Films with (001) faces: calculated work function and density of states near the Fermi level

The table below lists the work function and density of states near the Fermi level of 11 films with (001) faces, all calculated with optB86b-vdW in VASP. Before these calculations, the structures were relaxed with PBEsol, a different method.

```json
[
  {"crystal": "LuBi(001)", "crystal structure": "rock salt", "film": "15.3 Å", "work function (eV)": 4.163, "DOS within 0.2 eV of the Fermi level (states/eV per atom)": 0.2},
  {"crystal": "YSe(001)", "crystal structure": "rock salt", "film": "8.5 Å", "work function (eV)": 2.764, "DOS within 0.2 eV of the Fermi level (states/eV per atom)": 0.4},
  {"crystal": "MoGe2(001)", "crystal structure": "Pnma", "film": "8.5 Å", "work function (eV)": 4.186, "DOS within 0.2 eV of the Fermi level (states/eV per atom)": 0.5},
  {"crystal": "AlCo(001)", "crystal structure": "P2_13", "film": "9.1 Å", "work function (eV)": 4.666, "DOS within 0.2 eV of the Fermi level (states/eV per atom)": 1.2},
  {"crystal": "Nb2W(001)", "crystal structure": "Fmmm", "film": "20.6 Å", "work function (eV)": 4.663, "DOS within 0.2 eV of the Fermi level (states/eV per atom)": 0.9},
  {"crystal": "Zr2Ag(001)", "crystal structure": "–", "film": "12 Å, Zr at the surface", "work function (eV)": 3.941, "DOS within 0.2 eV of the Fermi level (states/eV per atom)": 1.4},
  {"crystal": "Ni3PtSi4(001)", "crystal structure": "–", "film": "11 Å, Pt at the surface", "work function (eV)": 4.765, "DOS within 0.2 eV of the Fermi level (states/eV per atom)": 0.3},
  {"crystal": "WMo2(001)", "crystal structure": "Fmmm", "film": "6.7 Å", "work function (eV)": 4.811, "DOS within 0.2 eV of the Fermi level (states/eV per atom)": 1.0},
  {"crystal": "Ta3Si2Ge4(001)", "crystal structure": "C2", "film": "20.0 Å", "work function (eV)": 4.483, "DOS within 0.2 eV of the Fermi level (states/eV per atom)": 0.5},
  {"crystal": "Ti2N(001)", "crystal structure": "I4_1/amd", "film": "11.0 Å", "work function (eV)": 3.726, "DOS within 0.2 eV of the Fermi level (states/eV per atom)": 0.6},
  {"crystal": "Fe2MoB4(001)", "crystal structure": "Immm", "film": "6.3 Å", "work function (eV)": 4.800, "DOS within 0.2 eV of the Fermi level (states/eV per atom)": 0.6}
]
```

The work function ranges from 2.764 eV for YSe(001) up to 4.811 eV for WMo2(001). Sorting the crystals by work function leaves the density of states near the Fermi level scattered, so within this table the two are not clearly related. The crystals Ni3PtSi4(001) and WMo2(001) have nearly the same work function, 4.765 eV and 4.811 eV, yet their density of states near the Fermi level differs clearly: 0.3 states/eV per atom against 1.0 states/eV per atom.